# Table of crystals that contain selenium with their band gaps

For 8 crystals that contain selenium, the table gives band gaps. Everything in it was computed with PBEsol in Quantum ESPRESSO 7.5. The mean atomic mass column comes straight from the formula, not from the calculations.

| crystal | band gap (eV) | mean atomic mass (u) |
|---|---|---|
| Zn3Se2S (I-4m2) | 1.427 | 64.4 |
| KTaCu2Se4 (Ama2) | 1.590 | 82.9 |
| Cd3Se2S (P3m1) | 0.504 | 87.9 |
| Cd5TeSe2S2 (I4mm) | 0.000 | 91.2 |
| MgCd3Te2Se2 (P3m1) | 0.325 | 96.8 |
| GaAuSe2 (P3m1) | 0.000 | 106.2 |
| Cd4Te3Se (Pmm2) | 0.443 | 113.9 |
| AuSbSe2 (P3m1) | 0.000 | 119.2 |

Crystals with a higher mean atomic mass mostly have a smaller band gap, though not in every case. It doesn't hold for Cd4Te3Se and Cd5TeSe2S2. With 113.9 u against 91.2 u, Cd4Te3Se has the higher mean atomic mass of the two, yet its band gap (0.443 eV) is larger than that of Cd5TeSe2S2 (0.000 eV).

Band gaps calculated with PBEsol are usually smaller than measured ones.